### Bulk modulus, formation energy, volume per atom and shear modulus across crystals of space group I4/mmm

For 10 crystals of space group I4/mmm we have calculated the bulk modulus, formation energy, volume per atom and shear modulus with SevenNet-l3i5, using SevenNet, and the results are collected in the following table.

```
crystal        bulk modulus (GPa)  formation energy (eV/atom)  volume per atom (Å³)  shear modulus (GPa)
Al2Co2Cu                      163                      -0.340                  12.4                51.75
Sr3Ca5                         14                       0.017                  46.9                 6.27
MnCo5Pt2                      177                      -0.067                  12.4                94.36
Y2ScInN4                      155                      -1.226                  13.7                92.25
Ag8Sn                          83                      -0.005                  18.7                14.19
TaNbAl2Pb4O12                 168                      -2.138                  12.6                92.74
Cr2Ga                         163                      -0.087                  12.6                38.80
Li5Br4Cl                       28                      -1.656                  20.3                15.82
Co4NiGe10                     116                      -0.194                  14.8                21.16
Nb2S5                          53                      -0.500                  35.4                 8.61
```

In most cases, a crystal with a higher bulk modulus has a smaller volume per atom, though this should be read as a tendency rather than a strict rule. Looking closely, TaNbAl2Pb4O12 and Al2Co2Cu do not fit the pattern. The bulk modulus is 168 GPa for TaNbAl2Pb4O12 and 163 GPa for Al2Co2Cu, while the volume per atom is 12.6 Å³ for TaNbAl2Pb4O12 and 12.4 Å³ for Al2Co2Cu, so the volume per atom of TaNbAl2Pb4O12 is larger. In the table, MnCo5Pt2 has the highest bulk modulus and Sr3Ca5 the lowest, with values of 177 GPa and 14 GPa respectively.